# Table of heat capacity at 300 K, bulk modulus and mean nearest-neighbour distance for crystals that contain scandium

We calculate the heat capacity at 300 K, bulk modulus and mean nearest-neighbour distance of 10 crystals that contain scandium with PET-OMAD-S, using UPET, and collect the results below.

| crystal | structure | isobaric heat capacity at 300 K (J/(K·mol of atoms)) | bulk modulus (GPa) | mean nearest-neighbour distance (Å) |
|---|---|---|---|---|
| ScCo2Si2 | I4/mmm | 21.4 | 162.20 | 2.352 |
| Sc2InN3 | P-3m1 | 20.1 | 196.76 | 2.247 |
| ScIn2N3 | P-3m1 | 21.0 | 177.15 | 2.283 |
| YScCu2 | Heusler | 24.6 | 80.55 | 2.878 |
| BaScGeH | P-6m2 | 21.0 | 46.47 | 2.513 |
| Sc2GaN3 | I4/mmm | 19.8 | 204.19 | 2.145 |
| LaScO3 | P-6m2 | 21.3 | 124.70 | 2.198 |
| ScSe | rock salt | 23.8 | 95.58 | 2.698 |
| ScZrNi4Si4 | Cmmm | 22.1 | 158.90 | 2.377 |
| ScAlIn2N4 | R-3m | 20.2 | 199.53 | 2.200 |

A larger mean nearest-neighbour distance usually goes with a higher heat capacity at 300 K in this set. One exception is Sc2InN3 compared with LaScO3. Its mean nearest-neighbour distance is larger (2.247 Å against 2.198 Å), while its heat capacity at 300 K is lower (20.1 J/(K·mol of atoms) against 21.3 J/(K·mol of atoms)). We see a further exception in BaScGeH versus ScCo2Si2. The mean nearest-neighbour distance of BaScGeH is larger (2.513 Å against 2.352 Å for ScCo2Si2), and still the heat capacity at 300 K of BaScGeH is lower, at 21.0 J/(K·mol of atoms) against 21.4 J/(K·mol of atoms).